### A table of band gaps for crystals of three elements

We calculated the band gaps of 10 crystals of three elements with HSE06@PBE, using GPAW. The results are shown in the table below. Before these calculations, the crystal structures had been relaxed with LDA. The mean atomic mass in the table comes from the formula of each crystal, not from the calculations.

| crystal | structure | mean atomic mass (u) | band gap (eV) |
|---|---|---|---|
| MgSn2I6 | P-31m | 113.68 | 1.786 |
| NbIrS | Pmn2_1 | 105.73 | 0.965 |
| SrHfN2 | R-3m | 73.53 | 1.216 |
| Hf3SnO8 | Amm2 | 65.18 | 4.833 |
| BaSrO2 | R-3m | 64.24 | 4.003 |
| HfSnO4 | Cmmm | 60.20 | 4.371 |
| NaTaO3 | R3c | 50.39 | 4.807 |
| Zr3HfO8 | P-4m2 | 48.35 | 6.173 |
| Sr3CaO8 | R-3 | 35.91 | 5.309 |
| SnSiO4 | I4_1md | 35.13 | 4.563 |

The crystal with the largest band gap is Zr3HfO8 (6.173 eV), and the one with the smallest band gap is NbIrS (0.965 eV). Comparing any two crystals in the table, the one with the larger band gap will usually have the lower mean atomic mass. This is a general pattern rather than a rule without exceptions. One exception is given by Hf3SnO8 and HfSnO4, with values of band gap of 4.833 eV and 4.371 eV and values of mean atomic mass of 65.18 u and 60.20 u. Here the crystal with the larger band gap, Hf3SnO8, has the higher mean atomic mass. On average, the band gap is 4.866 eV for the 7 crystals that contain oxygen and 1.322 eV for all the others.